### Table of Fermi velocity and density of states near the Fermi level for crystals that contain zirconium

Calculated with r2SCAN in VASP 6.6.1: Fermi velocity and density of states near the Fermi level for 14 crystals that contain zirconium. Relaxation of the structures was done earlier, with PBEsol. Mean atomic mass is not a calculated result. It follows from the formula.

| crystal | structure | mean Fermi velocity (×10⁵ m/s) | mean atomic mass (u) | DOS within 0.2 eV of the Fermi level (states/eV per atom) |
|---|---|---|---|---|
| ZrTiN2 | P4/mmm | 7.551 | 42 | 0.40 |
| ZrMoCN | P3m1 | 3.363 | 53 | 0.67 |
| ZrMoN2 | R-3m | 4.877 | 54 | 0.51 |
| ZrSi | Cmmm | 4.945 | 60 | 0.42 |
| ZrS | P4/nmm | 5.875 | 62 | 0.55 |
| ZrSnS2 | R-3m | 5.788 | 69 | 0.53 |
| ZrTi | P-3m1 | 2.844 | 70 | 0.86 |
| ZrGaCo2 | Heusler | 4.019 | 70 | 0.35 |
| Zr3Al | Cu3Au type | 3.340 | 75 | 0.70 |
| ZrNbNi2 | Pm | 1.986 | 75 | 0.99 |
| Zr2CoCu | Pm | 2.538 | 76 | 0.79 |
| LaZrCoAu | Amm2 | 3.587 | 122 | 0.81 |
| ZrHf | P-3m1 | 3.803 | 135 | 0.74 |
| ZrHf | WC type | 3.685 | 135 | 0.74 |

Of all entries, ZrTiN2 has the highest Fermi velocity, 7.551 ×10⁵ m/s, and ZrNbNi2 the lowest Fermi velocity, 1.986 ×10⁵ m/s. Fermi velocity tends to be lower where density of states near the Fermi level is higher.

One exception: the density of states near the Fermi level of ZrS is higher than that of ZrGaCo2, 0.55 states/eV per atom against 0.35 states/eV per atom, yet its Fermi velocity, 5.875 ×10⁵ m/s, is higher than 4.019 ×10⁵ m/s. Crystals that contain nitrogen (3 of them) average 5.264 ×10⁵ m/s in Fermi velocity. The others average 3.855 ×10⁵ m/s.